The density of states near the Fermi level, band gap and mean nearest-neighbour distance of single layers that contain sulfur from calculation

Listed below are the density of states near the Fermi level, band gap and mean nearest-neighbour distance of 6 single layers that contain sulfur. All values were calculated with r2SCAN in VASP 6.6.1.

```
crystal	DOS within 0.2 eV of the Fermi level (states/eV per atom)	band gap (eV)	mean nearest-neighbour distance (Å)
TaMo3S8	0.239	0.00	2.4120
Ta2MoS6	0.587	0.00	2.4362
NbW3SeS7	0.298	0.00	2.4213
Nb2MoS6	0.688	0.00	2.4327
TiTaSnS6	0.196	0.00	2.4256
Nb2PdS6	0.135	0.00	2.4034
```

Ta2MoS6 has the largest mean nearest-neighbour distance in the table (2.4362 Å), and Nb2PdS6 has the smallest mean nearest-neighbour distance (2.4034 Å). A larger mean nearest-neighbour distance mostly goes with a higher density of states near the Fermi level. Compared with Nb2MoS6, Ta2MoS6 has the larger mean nearest-neighbour distance (2.4362 Å against 2.4327 Å), yet its density of states near the Fermi level is lower, at 0.587 states/eV per atom against 0.688 states/eV per atom.